For 18 point defects in crystals that contain antimony, the maximum gap near the Fermi level and defect formation energy listed here were obtained from calculations with PBEsol, carried out in VASP.

\begin{tabular}{lrrrr}
\hline
crystal & crystal structure & defect & max. gap near the Fermi level (eV) & defect formation energy (eV) \\
\hline
Al3SbAsP & P3m1 & As-on-P antisite, cell of 24 atoms & 0.350 & 0.146 \\
Tl3SbS3 & R3m & S interstitial, cell of 29 atoms & 1.068 & 0.432 \\
Bi2Sb2Te5Se & – & Te-on-Sb antisite (next to 6 Te), sheet, cell of 20 atoms & 0.301 & 0.964 \\
Sb4Te3S3 & – & Sb vacancy (next to 1 S and 5 Te), sheet, cell of 19 atoms & 0.481 & 1.122 \\
Sb2S3 & – & Sb-on-S antisite (3-fold site), sheet, cell of 30 atoms & 0.770 & 1.302 \\
BiSb3Te2Se4 & – & Se vacancy (site 3 of 4), sheet, cell of 19 atoms & 0.422 & 1.308 \\
Sb4Te5Se & – & Sb vacancy (next to 2 Se and 4 Te), sheet, cell of 19 atoms & 0.410 & 1.563 \\
GeSb2Te4 & – & Te vacancy (next to 3 Ge and 3 Sb), sheet, cell of 27 atoms & 0.273 & 1.655 \\
InAlSb2 & P-4m2 & In vacancy, cell of 31 atoms & 0.254 & 2.427 \\
Al3SbAs2 & I-4m2 & Al-on-Sb antisite, cell of 30 atoms & 0.343 & 2.505 \\
Al4SbP3 & Cm & Al interstitial, cell of 33 atoms & 0.410 & 2.586 \\
Al6SbAsP4 & Cm & P-on-Al antisite (site 2 of 6), cell of 36 atoms & 0.479 & 2.694 \\
BiSbSe3 & – & Bi vacancy, sheet, cell of 34 atoms & 0.692 & 2.966 \\
Al2SbP & R3m & Al vacancy (next to 3 P and 1 Sb), cell of 27 atoms & 0.508 & 2.966 \\
K2NbSbO6 & Pmm2 & O vacancy (site 5 of 5), cell of 29 atoms & 0.266 & 3.121 \\
Al5SbAs4 & I-4m2 & As vacancy (site 2 of 2), cell of 29 atoms & 0.362 & 4.004 \\
K3Ca2SbO6 & Fddd & Ca vacancy, cell of 23 atoms & 2.771 & 8.685 \\
Ba2LaSbO6 & R-3 & Sb vacancy, cell of 39 atoms & 3.581 & 12.762 \\
\hline
\end{tabular}

For the crystals listed, knowledge of the defect formation energy gives little indication of the maximum gap near the Fermi level. The defect formation energy ranges from 0.146 eV for the As-on-P antisite in Al3SbAsP to 12.762 eV for the Sb vacancy in Ba2LaSbO6. A mean defect formation energy of 8.189 eV is found for the 3 crystals that contain oxygen, and one of 1.909 eV for all other crystals in the table. Each defect is taken to be neutral. In computing its energy, atoms are exchanged with the pure elements.